Electron affinity, band gap and ionisation energy computed for a set of sheets that contain selenium

For 13 sheets that contain selenium, the electron affinity, band gap and ionisation energy were calculated with LDA using VASP, and the results are given below.

| crystal | form | electron affinity (eV) | band gap (eV) | ionisation energy (eV) |
|---|---|---|---|---|
| SnSe2 | 4 layers | 5.53 | 0.43 | 5.96 |
| ZrSn2Se6 | single layer | 5.79 | 0.16 | 5.95 |
| ZrHf2Se3S3 | single layer | 5.35 | 0.48 | 5.83 |
| GaSe | 2 layers | 4.03 | 1.55 | 5.58 |
| Mo2TeSe2S | single layer | 3.95 | 1.53 | 5.48 |
| NbSeI2 | single layer | 4.83 | 0.56 | 5.38 |
| PtSe2 | parallel, Se over Pt | 4.75 | 0.62 | 5.36 |
| Sb2TeSe2 | turned 180°, Se over Te | 4.85 | 0.38 | 5.23 |
| MoSe2 | 3 layers | 4.32 | 0.90 | 5.22 |
| CdSe | single layer | 4.92 | 0.27 | 5.19 |
| WSe2 | 3 layers | 4.06 | 1.06 | 5.12 |
| Ge4SeS3 | single layer | 3.49 | 1.05 | 4.54 |
| Sn8Te3Se4S | single layer | 3.69 | 0.46 | 4.15 |

Crystals with a larger band gap mostly had a smaller electron affinity. One exception was MoSe2: its band gap was larger than that of Sn8Te3Se4S (0.90 eV against 0.46 eV), yet its electron affinity was larger (4.32 eV against 3.69 eV). GaSe also departed from the tendency when compared with Ge4SeS3. Its band gap was larger (1.55 eV against 1.05 eV), but its electron affinity was larger (4.03 eV against 3.49 eV). At 1.55 eV, GaSe showed the largest band gap of the table. ZrSn2Se6 showed the smallest band gap, at 0.16 eV. The 3 crystals that contain tin had a mean band gap of 0.35 eV, the others one of 0.84 eV.